Gap between filled and empty levels, maximum shift of a host atom and defect formation energy across point defects in crystals that contain selenium

I calculated the gap between filled and empty levels, maximum shift of a host atom and defect formation energy for 19 point defects in crystals that contain selenium with PBE, using CP2K, and put the results in the table below.

```
crystal      crystal structure                                                                                defect  gap between filled and empty levels (eV)  max. shift of a host atom (Å)  defect formation energy (eV)
LiBiSe2                   R-3m                                                   Li-on-Bi antisite, cell of 28 atoms                                     0.000                          0.246                         0.288
Pb2SeS                  P4/nmm                                                   Pb-on-Se antisite, cell of 32 atoms                                     0.000                          0.119                         2.871
CdHg2Te2Se                P3m1                                                   Te-on-Se antisite, cell of 24 atoms                                     0.000                          0.132                         0.012
Pb4TeSeS2                  R3m     S vacancy (site 2 of 2), −2% biaxial strain in the (0001) plane, cell of 31 atoms                                     0.000                          0.101                         2.153
Sb4Te5Se                     –                    Se-on-Sb antisite (next to 1 Se and 5 Te), sheet, cell of 20 atoms                                     0.000                          0.684                         1.045
TiSeS                        –                                             S-on-Se antisite, sheet, cell of 36 atoms                                     0.000                          0.032                        -0.293
Na3CaLuSe4               P-43m                                                   Na-on-Ca antisite, cell of 36 atoms                                     0.000                          0.141                         1.863
GeAsSe                       –                                                   As vacancy, sheet, cell of 23 atoms                                     0.000                          0.880                         1.531
Pt2TeSe3                     –                                     Se vacancy (site 2 of 3), sheet, cell of 23 atoms                                     0.000                          0.633                         1.960
MgPb3Se4                  R-3m                                                          Mg vacancy, cell of 31 atoms                                     0.000                          0.156                         3.189
ZnCd3Te2Se2               P3m1                           Te-on-Se antisite (next to 3 Cd and 1 Zn), cell of 32 atoms                                     0.044                          0.132                         0.280
SnPbSeS                   Pmm2                                                   Pb-on-Sn antisite, cell of 32 atoms                                     0.091                          0.125                        -0.341
ZnSe               zinc blende                                                     Zn interstitial, cell of 33 atoms                                     0.140                          0.104                         4.045
YHSe                     P-6m2                                                          Se vacancy, cell of 23 atoms                                     0.629                          0.098                         4.126
ZnCd2Se2S                 Imm2                                                    Se-on-S antisite, cell of 30 atoms                                     0.656                          0.124                         0.086
AlAgSe2                  I-42d                                                     Se interstitial, cell of 33 atoms                                     0.891                          1.479                         1.653
Zn4SeS3                   P3m1                                                          Se vacancy, cell of 31 atoms                                     1.230                          0.460                         3.287
Zn3SeS2                     Cm  S vacancy (site 1 of 2), +1.2% biaxial strain in the (11-20) plane, cell of 23 atoms                                     1.232                          0.658                         3.694
HfSeS                        –                            Hf vacancy (next to 1 S and 5 Se), sheet, cell of 26 atoms                                     1.310                          2.134                         6.114
```

At the top end for maximum shift of a host atom is the Hf vacancy in HfSeS with 2.134 Å. At the bottom is the S-on-Se antisite in TiSeS with 0.032 Å. The gap between filled and empty levels and the maximum shift of a host atom don't appear to be related in any obvious way here. These are neutral defects, with energies given for atom exchange with the pure elements.